This table covers 19 crystals of two elements. It shows volume per atom and density. These were computed with PBE, using VASP. Note on the mass column: it is taken from the formula, not from the calculations.

| crystal | structure | mean atomic mass (u) | volume per atom (Å³) | density (g/cm³) |
|---|---|---|---|---|
| Au7Pt9 | I4/mmm | 196 | 16.45 | 19.78 |
| Mn3B4 | Cm | 30 | 8.26 | 5.97 |
| InH | CsCl type | 58 | 16.16 | 5.95 |
| GaAs5 | P6/mmm | 74 | 20.73 | 5.93 |
| SnO3 | P6/mmm | 42 | 12.15 | 5.70 |
| BeTe | I4mm | 68 | 20.44 | 5.55 |
| La3N | P4mm | 108 | 33.00 | 5.42 |
| NbN2 | R-3m | 40 | 13.14 | 5.09 |
| Rb3Ir2 | Cmmm | 128 | 45.88 | 4.64 |
| SiGe3 | R-3m | 61 | 22.84 | 4.47 |
| Ba2B5 | P6/mmm | 47 | 18.32 | 4.26 |
| TiSi2 | Cmcm | 35 | 14.36 | 4.01 |
| Si3F | P6_3/mmc | 26 | 14.21 | 3.02 |
| LiTi | CsCl type | 27 | 15.97 | 2.85 |
| Ca2Se | P-4m2 | 53 | 33.06 | 2.66 |
| BP | I4cm | 21 | 13.21 | 2.63 |
| Be2N | antifluorite | 11 | 7.16 | 2.48 |
| MgC2 | fluorite | 16 | 11.05 | 2.42 |
| Na2Zr | antifluorite | 46 | 35.88 | 2.12 |

The largest volume per atom in the table belongs to Rb3Ir2. The smallest belongs to Be2N. Volume per atom and mean atomic mass tend to go together. Where the volume per atom is larger, the mean atomic mass is usually higher too. The tendency does not hold for Na2Zr and Au7Pt9. The volume per atom is 35.88 Å³ for Na2Zr and 16.45 Å³ for Au7Pt9. The mean atomic mass is 46 u for Na2Zr and 196 u for Au7Pt9, so lower for Na2Zr. LiTi versus SnO3 is likewise an exception. Volume per atom: 15.97 Å³ for LiTi, 12.15 Å³ for SnO3. So LiTi has the larger volume per atom. Mean atomic mass: 27 u for LiTi, 42 u for SnO3. So its mean atomic mass is lower.